# Table of defect formation energy and maximum gap near the Fermi level, scandium vacancies

This table holds defect formation energy and maximum gap near the Fermi level for 13 scandium vacancies, all calculated in GPAW at the PBEsol level.

```
crystal,crystal structure,defect,defect formation energy (eV),max. gap near the Fermi level (eV)
NaScO2,R-3m,"Sc vacancy, cell of 27 atoms",13.3,4.248
ScAl3O6,P-3m1,"Sc vacancy, cell of 39 atoms",13.7,4.021
MgSc2O4,spinel,"Sc vacancy, cell of 27 atoms",13.5,3.575
ScInO3,R32,"Sc vacancy, cell of 39 atoms",13.8,2.799
ScInN2,R-3m,"Sc vacancy, cell of 27 atoms",9.0,2.262
ScAl2InN4,P2/m,"Sc vacancy, cell of 31 atoms",8.3,1.988
ScZnInO4,R3m,"Sc vacancy, cell of 27 atoms",12.4,1.651
ScAlN2,C2/m,"Sc vacancy, cell of 31 atoms",9.1,1.339
MgSc2Se4,spinel,"Sc vacancy, cell of 27 atoms",6.7,1.144
Y2Sc3InN6,C2/m,"Sc vacancy (site 1 of 2), cell of 23 atoms",9.7,0.981
LaLuSc2Se6,P3m1,"Sc vacancy (site 2 of 2), cell of 29 atoms",5.8,0.791
Sc4AlN5,C2/m,"Sc vacancy (site 1 of 2), cell of 29 atoms",9.5,0.618
ScCu3Se3,R-3,"Sc vacancy, cell of 27 atoms",4.0,0.553
```

As a rule, the maximum gap near the Fermi level is larger in crystals whose defect formation energy is higher. The Sc vacancy in Y2Sc3InN6 and the Sc vacancy in ScAl2InN4 go against this tendency. The Sc vacancy in Y2Sc3InN6 has the higher defect formation energy (9.7 eV against 8.3 eV), yet its maximum gap near the Fermi level is smaller: 0.981 eV against 1.988 eV.

For the 5 crystals that contain oxygen, the mean maximum gap near the Fermi level comes to 3.259 eV. The other crystals give 1.210 eV. The largest maximum gap near the Fermi level in the table belongs to the Sc vacancy in NaScO2 (4.248 eV), the smallest to the Sc vacancy in ScCu3Se3 (0.553 eV).